Each row is one of 13 crystals of space group P-3m1. The columns give the density, effective hole mass and maximum zone-centre phonon frequency without LO shift. These were calculated in VASP with rev-vdW-DF2.

```
crystal,density (g/cm³),hole mass (mₑ),"max. phonon at Γ, no LO shift (cm⁻¹)"
MnH2O2,3.343,1.2,3607.29
NiH2O2,4.049,1.3,3595.64
Si3H,1.956,0.3,2111.93
BSbN2,4.746,0.6,734.25
Mg2Al2Te2S3,3.482,0.3,548.30
Ga2Cd2O5,6.904,1.8,504.90
Mg2Ga2Te2S3,4.133,0.3,420.58
Mg2In2Te2S3,4.423,0.3,369.72
Sr2MgS3,3.449,0.5,311.33
CdZnS2,4.504,1.2,307.22
ZnCdSe2,5.391,0.8,189.09
Ge3I4Br2,4.840,1.4,188.93
Pb2Bi2Se5,7.775,0.2,165.46
```

The density and the maximum zone-centre phonon frequency without LO shift tend to move in opposite directions. A higher density mostly goes with a lower maximum zone-centre phonon frequency without LO shift. Compare BSbN2 and Sr2MgS3. BSbN2 has a higher density, 4.746 g/cm³ against 3.449 g/cm³. Yet its maximum zone-centre phonon frequency without LO shift is higher, 734.25 cm⁻¹ against 311.33 cm⁻¹. Compare also Ga2Cd2O5 with CdZnS2. Ga2Cd2O5 has the higher density of the two (6.904 g/cm³ and 4.504 g/cm³). Even so, the maximum zone-centre phonon frequency without LO shift of Ga2Cd2O5 is higher: 504.90 cm⁻¹, against 307.22 cm⁻¹ for CdZnS2. The mean maximum zone-centre phonon frequency without LO shift is 3104.95 cm⁻¹ for the crystals that contain hydrogen. There are 3 of them. The mean for all other crystals is 373.98 cm⁻¹.